All 13 crystals of three elements in the table were run through CP2K 2026.2 with LDA to obtain their band gap and effective electron mass. No relaxation was part of these runs. The structures had already been relaxed with r2SCAN+D3(BJ).

| crystal | structure | band gap (eV) | electron mass (mₑ) |
|---|---|---|---|
| MgSn5O6 | P4mm | 0.47 | 0.37 |
| ScB5N6 | P-62m | 2.22 | 0.64 |
| Al2Ge4O11 | P-1 | 2.17 | 0.43 |
| ScSiSe3 | R-3 | 1.13 | 0.97 |
| GaInS2 | P6_3mc | 0.77 | 0.14 |
| Al3B5N8 | P-6m2 | 2.58 | 1.07 |
| Al4Se3S | P3m1 | 1.09 | 0.47 |
| AlB5N6 | P-62m | 3.67 | 0.95 |
| B4PN3 | R-3m | 2.37 | 0.67 |
| ZnSi2H6 | P2_1/c | 2.33 | 0.45 |
| MoSeS | P-3m1 | 0.56 | 0.59 |
| Ga3InSe4 | P3m1 | 0.43 | 0.08 |
| ScB6N7 | Fmm2 | 1.54 | 0.67 |

Looking down the effective electron mass column, the values run from 0.08 mₑ for Ga3InSe4 to 1.07 mₑ for Al3B5N8. As a rule, though with exceptions, the effective electron mass is larger in crystals whose band gap is larger.

Not every pair follows the tendency. The band gap of ZnSi2H6 is larger than that of ScSiSe3 (2.33 eV versus 1.13 eV), while its effective electron mass of 0.45 mₑ is smaller than the 0.97 mₑ of ScSiSe3. A further pair goes against the trend as well. Compared with MoSeS, Al2Ge4O11 has the larger band gap, 2.17 eV against 0.56 eV, but its effective electron mass, at 0.43 mₑ, is smaller than the 0.59 mₑ of MoSeS. Those that contain boron, 5 in number, average an effective electron mass of 0.80 mₑ. For the other crystals the mean is 0.44 mₑ. Expect the LDA band gaps to be on the small side compared with measurement.